### Calculated elastic constant C44 and Poisson's ratio of crystals that contain tellurium

All the values in the table below come from calculations, not measurements: PET-MAD-S 1.6 in UPET was used to work out the elastic constant C44 and Poisson's ratio of 8 crystals that contain tellurium.

```
crystal            C44 (GPa)  Poisson's ratio
Ga3Te4 (Fd-3m)            25           0.3684
Al2Te3 (R-3c)             16           0.3401
MgBeHg2Te4 (P3m1)         13           0.3379
NaGaTe2 (I4/mcm)          12           0.3121
Zn4Te3Se (I-42m)          34           0.2845
SnTe (rock salt)          10           0.2748
ZnGeTe2 (R-3m)            32           0.2520
Ge2TeSe (P4/mmm)          23           0.2265
```

Of the crystals in the table, Ga3Te4 has the highest Poisson's ratio, at 0.3684, and Ge2TeSe has the lowest, at 0.2265. If you compare the elastic constant C44 with the Poisson's ratio, you will not find any clear pattern here.